### Computed values of degree of spin polarisation near the Fermi level, net spin moment per atom and density for crystals of space group P4/mmm that contain oxygen

Listed here are the degree of spin polarisation near the Fermi level, net spin moment per atom and density of 13 crystals of space group P4/mmm that contain oxygen, each value calculated with PBEsol in Quantum ESPRESSO.

```
crystal    degree of spin polarisation (%)  net moment per atom (μB)  density (g/cm³)
BaFeSn2O6                             99.3                     0.401             6.58
Ca2TiFeO6                             82.9                     0.267             4.35
La2VAlO6                              71.1                     0.172             6.73
LiCoO2                                58.6                     0.572             5.20
MgFeO2                                58.0                     0.676             4.75
TiVPb2O6                              57.1                     0.080             8.62
CoNiO2                                55.5                     0.850             7.04
La2HfMnO6                             49.6                     0.260             7.99
SrCoPO2                               37.4                     0.224             5.08
Ca2FeNiO6                             35.2                     0.366             4.74
Ca2TiVO6                              32.2                     0.054             4.16
Ca2Ir2O5                              26.2                     0.171             7.77
SrMnCO2                                3.3                     0.271             5.48
```

I see no clear relation between the density and the net spin moment per atom in this table. Separating out the 4 crystals that contain iron gives a mean density of 5.11 g/cm³ for them and 6.45 g/cm³ for the rest. Calculations of this kind do not show whether all of these crystals can be made, and some of them exist only on paper.